## Density and volume per atom of crystals of three elements: calculated values

The table lists the calculated density and volume per atom of 15 crystals of three elements. All values were obtained with r2SCAN in the unnamed plane-wave code.

```
crystal  structure  density (g/cm³)  volume per atom (Å³)
Pb3Se2S       C2/m             7.88                  28.5
In4P3N         R3m             5.09                  23.1
Zn3SeS2      P-3m1             5.51                  17.1
ScInN2       P-4m2             5.20                  15.0
Al2CuAg      P-6m2             6.30                  14.9
Rh2SiGe     Pmc2_1             8.87                  14.3
CrW2O9        Cmmm             5.51                  14.2
HfNb5B4       P4/m             8.80                  12.9
CoNiSi4     P4/nmm             5.03                  12.7
ZnGaN2       P-4m2             5.86                  11.6
Ta5NbC6      P-3m1            13.30                  11.1
VSiC2        P-4m2             3.85                  11.1
Si2GeN4     P2_1/m             3.98                  11.0
WMoN2         Imm2            12.61                  10.1
AlB2N3          R3             3.40                   7.4
```

Within this table, knowing the density of a crystal does not indicate its volume per atom. Density in g/cm³ is 1.6605 times the ratio of mean atomic mass, in u, to volume per atom, in Å³.